## Calculated electron affinity, band gap and ionisation energy of single layers that contain sulfur

Calculations with r2SCAN+rVV10 in VASP 6.6.1 gave the electron affinity, band gap and ionisation energy of 9 single layers that contain sulfur, which are collected in this table. The calculations used structures previously relaxed with rev-vdW-DF2.

```
crystal   electron affinity (eV)  band gap (eV)  ionisation energy (eV)
VS2                         5.80           0.48                    6.28
GeSnSeS                     4.05           0.84                    4.89
Sc2Ge2S5                    5.01           1.18                    6.19
Sn2SeS                      3.35           1.19                    4.55
Ge4SeS3                     3.40           1.35                    4.75
Ge2SeS                      3.28           1.48                    4.76
MnSnP2S6                    4.12           1.65                    5.77
WS2                         3.90           2.01                    5.92
SnSO4                       3.68           4.80                    8.48
```

The electron affinity ranged from 3.28 eV for Ge2SeS to 5.80 eV for VS2. Crystals with a higher ionisation energy mostly had a larger electron affinity as well. SnSO4 and MnSnP2S6 went against this. With an ionisation energy of 8.48 eV, SnSO4 exceeded MnSnP2S6, at 5.77 eV, yet the electron affinity of SnSO4 was 3.68 eV and thus smaller than the 4.12 eV of MnSnP2S6. The 4 crystals that contain selenium had a mean electron affinity of 3.52 eV, the others one of 4.50 eV.